### Formation energy, degree of spin polarisation near the Fermi level and volume per atom calculated for crystals that contain iron

We calculated the formation energy, degree of spin polarisation near the Fermi level and volume per atom of 8 crystals that contain iron with PBE, using Quantum ESPRESSO 7.5, and collect the results in the table below.

| crystal | structure | formation energy (eV/atom) | degree of spin polarisation (%) | volume per atom (Å³) |
|---|---|---|---|---|
| MnFeAs2O6 | Cm | -1.2166 | 51.91 | 13.4 |
| MnFeNiPd | Ama2 | -0.0114 | 64.80 | 13.2 |
| FeNiPtRe | Pmmm | 0.0694 | 8.37 | 13.1 |
| Fe4Pd | R-3m | 0.0431 | 64.94 | 12.8 |
| InFeO3 | P6_3/mmc | -1.3652 | 38.08 | 12.1 |
| Fe3Ni | Cu3Au type | 0.0373 | 68.60 | 11.7 |
| FeNiSi2O6 | R-3 | -1.6270 | 99.99 | 10.9 |
| LiFeH4 | Cmmm | 0.0547 | 86.44 | 7.7 |

The degree of spin polarisation near the Fermi level ranges from 8.37 % for FeNiPtRe to 99.99 % for FeNiSi2O6. In general, the degree of spin polarisation near the Fermi level decreases as the volume per atom increases, so that a larger volume per atom mostly goes with a lower degree of spin polarisation near the Fermi level. For MnFeAs2O6 and FeNiPtRe the trend is reversed: MnFeAs2O6 has the larger volume per atom of the two (13.4 Å³ against 13.1 Å³), while its degree of spin polarisation near the Fermi level is higher (51.91 % against 8.37 %). Although the volume per atom is almost identical for MnFeNiPd (13.2 Å³) and FeNiPtRe (13.1 Å³), the degree of spin polarisation near the Fermi level differs markedly, at 64.80 % and 8.37 %, respectively.